The densities of states near the Fermi level given here for 14 crystals that contain germanium came from PBE calculations run in CP2K 2026.2. Before these calculations, all structures were relaxed with r2SCAN. No calculation was needed for the mean atomic mass, which followed from the formula.

```
crystal       structure  DOS within 0.2 eV of the Fermi level (states/eV per atom)  mean atomic mass (u)
Nb3Ge        Cu3Au type                                                       0.90                  87.8
ZrTiSiGe           Pmm2                                                       0.50                  60.0
Mo2Si3Ge           Amm2                                                       0.09                  58.1
Zn3Ag3Ge2          Pmm2                                                       0.32                  83.1
Ge5Sn3            P-43m                                                       0.05                  89.9
ZrTaSiGe           Pmm2                                                       0.41                  93.2
Ti4Si3Ge           P2/m                                                       0.53                  43.5
Zr3Ge2PbC2         Cmm2                                                       0.56                  81.3
LaPd2Ge2         I4/mmm                                                       0.52                  99.4
SrZn2Ge2         I4/mmm                                                       0.23                  72.7
Nb2GeAs        P6_3/mmc                                                       0.54                  83.3
Ti3NbSi2Ge2        Pmm2                                                       0.54                  54.7
Ba2CdGeO5          Pmm2                                                       0.15                  60.0
TiWSi2Ge2          P4mm                                                       0.34                  72.2
```

The density of states near the Fermi level was highest for Nb3Ge and lowest for Ge5Sn3, with values of 0.90 states/eV per atom and 0.05 states/eV per atom. The table showed no evident trend linking the mean atomic mass to the density of states near the Fermi level. The 3 crystals that contain niobium averaged 0.66 states/eV per atom in density of states near the Fermi level, while all other crystals averaged 0.34 states/eV per atom.